For 9 crystals that contain phosphorus, the table gives the minimum direct gaps obtained from PBE calculations in ABINIT 10.8.3. Before these calculations, all structures were relaxed with PBEsol. Mean atomic masses in the table follow directly from the formulas and are not results of the calculations.

```
crystal	minimum direct gap (eV)	mean atomic mass (u)
AlIn3As3P (P3m1)	0.30	78.4
GaIn2P3 (P3m1)	0.60	65.4
InP (wurtzite)	0.72	72.9
Al4SbAsP2 (Cm)	0.88	45.8
AlInAsP (Pmm2)	1.10	61.9
Al5SbP4 (I-4)	1.67	38.1
Al2GaAsP2 (I-4m2)	1.71	43.4
Al3As2P (I-4m2)	1.82	43.6
Al2AsP (P3m1)	1.94	40.0
```

Among these crystals, Al2AsP has the largest minimum direct gap, at 1.94 eV, while AlIn3As3P has the smallest, at 0.30 eV. The minimum direct gap and the mean atomic mass tend to move in opposite directions: crystals with a larger minimum direct gap mostly show a lower mean atomic mass. Compare Al3As2P and Al5SbP4. Although the minimum direct gap of Al3As2P is larger (1.82 eV against 1.67 eV), its mean atomic mass (43.6 u) is higher than the 38.1 u of Al5SbP4. Averaged over the 4 crystals that contain indium, the minimum direct gap comes to 0.68 eV. For the others the mean is 1.60 eV. These results do not show whether each crystal can be made. Some are known only on paper.